# Calculated shear modulus and elastic constant C33 of crystals that contain yttrium

This table collects shear modulus and elastic constant C33 for 19 crystals that contain yttrium, each calculated with SevenNet-l3i5+D3(BJ) in SevenNet.

| crystal | shear modulus (GPa) | C33 (GPa) |
|---|---|---|
| KYI2F2 (R3m) | 12 | 51.10 |
| YAgF4 (R-3m) | 22 | 84.65 |
| Y2GaInN4 (P-42m) | 34 | 157.25 |
| Y3SbO6 (R3) | 40 | 103.79 |
| YAlN2 (P3m1) | 41 | 244.67 |
| YScF6 (P-3m1) | 43 | 321.50 |
| YGaIn4N6 (P3) | 47 | 198.24 |
| YBe2N2Cl (P-6m2) | 52 | 425.76 |
| YSc2AlO6 (P-6m2) | 53 | 232.10 |
| La2YScO6 (R3) | 57 | 130.64 |
| LaY2ScO6 (R3) | 59 | 146.44 |
| LaYScAlO6 (R3) | 66 | 219.14 |
| YGa2InO6 (P-3m1) | 69 | 244.91 |
| Y2Al3GaIn2O12 (R3) | 75 | 228.46 |
| YScAl2O6 (P-3m1) | 86 | 281.80 |
| YAl3O6 (R3) | 100 | 293.50 |
| YSc2In2N5 (R3m) | 101 | 321.69 |
| YSc5In2N8 (R3m) | 109 | 341.28 |
| YSc4N5 (R-3m) | 137 | 383.58 |

As a rule, the entries with a higher elastic constant C33 are also those with a higher shear modulus. Compare YAlN2 with LaY2ScO6. YAlN2 has the higher elastic constant C33, 244.67 GPa against 146.44 GPa, and still its shear modulus of 41 GPa is lower than the 59 GPa of LaY2ScO6.

Whether each of these crystals can be made is not settled by such calculations, and some of them exist only on paper.